**Computed densities for a set of crystals of space group Fm-3m that contain gallium**

For 6 crystals of space group Fm-3m that contain gallium, the densities were calculated with PBEsol using the unnamed plane-wave code, and the results are given below. No calculation is required for the mean atomic mass, which is fixed by the formula.

| crystal | mean atomic mass (u) | density (g/cm³) |
|---|---|---|
| Ga2Pt | 111.51 | 10.7 |
| MnGa3 | 66.03 | 7.7 |
| GaSb3 | 108.75 | 7.4 |
| Sr2GaSbO6 | 46.27 | 6.3 |
| Na2GaTlF6 | 43.41 | 4.2 |
| Rb2KGaF6 | 39.37 | 3.8 |

The density and the mean atomic mass largely increase together: the higher the mean atomic mass, the higher the density in most cases. One deviation is found for GaSb3 and MnGa3. The mean atomic mass is 108.75 u for GaSb3 and 66.03 u for MnGa3, while the density is 7.4 g/cm³ and 7.7 g/cm³, so the density of GaSb3 is lower despite its higher mean atomic mass.

Density is set by mean atomic mass over volume per atom, and the larger volume per atom of GaSb3 (24.2 Å³ against 14.2 Å³ for MnGa3) more than offsets its heavier atoms. As a result, GaSb3 is the less dense of the two. The density ranges from 3.8 g/cm³ for Rb2KGaF6 to 10.7 g/cm³ for Ga2Pt. The ability to make all of these crystals is not demonstrated by the calculations. Some exist only on paper.